### Exercise: elastic constant C44, volume per atom and shear modulus for a set of crystals that contain gallium

Using MACE 0.3.16 with MACE-MPA-0, the elastic constant C44, volume per atom and shear modulus were calculated for each of 14 crystals that contain gallium, and the table records the results.

<table>
<tr><th>crystal</th><th>C44 (GPa)</th><th>volume per atom (Å³)</th><th>shear modulus (GPa)</th></tr>
<tr><td>GaFe2Pt (F-43m)</td><td>95.7</td><td>13.57</td><td>50.20</td></tr>
<tr><td>La2AlGaO6 (R-3)</td><td>86.8</td><td>11.64</td><td>91.68</td></tr>
<tr><td>Mn2GaCo4Sn (R-3m)</td><td>69.8</td><td>12.66</td><td>79.85</td></tr>
<tr><td>V4GaNi4Si3 (P-43m)</td><td>67.8</td><td>13.79</td><td>58.60</td></tr>
<tr><td>ScAlGaBiO6 (R3)</td><td>61.3</td><td>11.31</td><td>67.55</td></tr>
<tr><td>AlGa2PN2 (P3m1)</td><td>52.5</td><td>13.90</td><td>56.54</td></tr>
<tr><td>MnGaFe (P6_3/mmc)</td><td>40.1</td><td>12.77</td><td>64.23</td></tr>
<tr><td>Y3GaO (Pm-3m)</td><td>39.8</td><td>20.94</td><td>44.43</td></tr>
<tr><td>RbGaSiO4 (P6_3)</td><td>30.6</td><td>16.20</td><td>35.01</td></tr>
<tr><td>Al2Ga6As7N (P3m1)</td><td>28.4</td><td>22.09</td><td>27.94</td></tr>
<tr><td>AlGaIn2Sb4 (P-4m2)</td><td>28.3</td><td>32.83</td><td>20.60</td></tr>
<tr><td>Ga5SbAs4 (R3m)</td><td>25.2</td><td>24.83</td><td>28.36</td></tr>
<tr><td>AlGa2In3Sb6 (P3m1)</td><td>17.7</td><td>32.91</td><td>20.71</td></tr>
<tr><td>AlGaS3 (R-3)</td><td>16.3</td><td>18.26</td><td>22.69</td></tr>
</table>

At one end of the range stood AlGa2In3Sb6, with a volume per atom of 32.91 Å³, the largest volume per atom in the table. At the other end stood ScAlGaBiO6, with 11.31 Å³. On the whole, the volume per atom was smaller where the shear modulus was higher. For Ga5SbAs4 compared with AlGaS3, the tendency was reversed. The shear modulus was 28.36 GPa against 22.69 GPa, while the volume per atom was 24.83 Å³ against 18.26 Å³, so Ga5SbAs4 had the higher shear modulus and still the larger volume per atom. The 3 crystals that contain antimony had a mean volume per atom of 30.19 Å³, against 15.19 Å³ for the rest.